Crystals of four elements: band gap on the k-point mesh and maximum atomic spin moment

For 18 crystals of four elements, we compute the band gap on the k-point mesh and maximum atomic spin moment with r2SCAN, using VASP 6.6.1, and collect the results in the table below. The crystal structures come from an earlier relaxation with PBE+U. Gaps under 0.1 eV are given as zero. We obtain the mean atomic mass from the formula, not from the calculations.

```
crystal,gap on the k-point mesh (eV),mean atomic mass (u),max. spin moment of an atom (μB)
Rb2InFeO4 (P2_1/m),1.8,50.7,3.9
Na6V2PtF18 (P1),0.8,28.8,1.0
Li2Mn2SnO6 (Cmce),1.9,30.8,3.7
Na6V2MnF18 (P1),0.8,23.6,2.8
Sr2TiCrO6 (P1),0.0,37.1,2.0
Na2CoSn2O6 (Fdd2),0.0,39.8,2.6
Ba3VCr2O9 (P6_3/mmc),0.0,47.4,2.5
LiCrHgF6 (P-31c),2.2,41.5,2.9
VCo2MoO8 (C2/m),0.0,32.7,2.7
RbMn2Cr2O8 (C2/m),0.0,32.9,3.1
BaMn4Co3O12 (Im-3),0.0,36.3,3.5
Sr2MnIn2O6 (I4/mmm),0.0,50.5,3.8
Nb2Zn2Fe2O9 (Cc),0.5,38.2,3.7
NaV6Au2O12 (P-3),0.0,43.6,1.6
Y2TiCrO7 (Cmc2_1),0.4,35.4,2.0
SrMnGe2O7 (Cmcm),1.1,36.3,2.5
Mg2CrBiO6 (Cmcm),0.0,40.6,1.0
Cs2Na4Ni2O5 (P4_2/mnm),0.9,42.7,1.4
```

The mean maximum atomic spin moment is 1.9 μB for the 5 crystals that contain sodium, compared with 2.9 μB for the rest of the table. For this set of crystals, knowing the maximum atomic spin moment tells us little about the band gap on the k-point mesh.